**Calculated values of effective electron mass and effective hole mass, crystals that contain iodine**

This table collects calculated effective electron mass and effective hole mass for 10 crystals that contain iodine. The calculations used PBE and were carried out in CP2K 2026.2.

| crystal | electron mass (mₑ) | hole mass (mₑ) |
|---|---|---|
| Ba2SI2 (Ibam) | 0.34 | 2.5 |
| Li2HIO (Pnma) | 0.40 | 2.2 |
| SrI2 (fluorite) | 0.25 | 0.6 |
| KIO3 (R3m) | 0.40 | 0.6 |
| Cd2As3I (C2/c) | 0.26 | 0.5 |
| InI (CsCl type) | 0.30 | 0.3 |
| CsPbI2Cl (P4/mmm) | 0.18 | 0.2 |
| CsPbIBr2 (P4/mmm) | 0.18 | 0.2 |
| Cs2LiPb3I9 (P-3m1) | 0.17 | 0.2 |
| Cs2Pb2I5Br (I4/mmm) | 0.16 | 0.1 |

Crystals with a larger effective electron mass tend to have a larger effective hole mass as well, though not without exception. One exception is InI compared with SrI2. Its effective electron mass of 0.30 mₑ exceeds the 0.25 mₑ of SrI2, while its effective hole mass of 0.3 mₑ is smaller than the 0.6 mₑ of SrI2.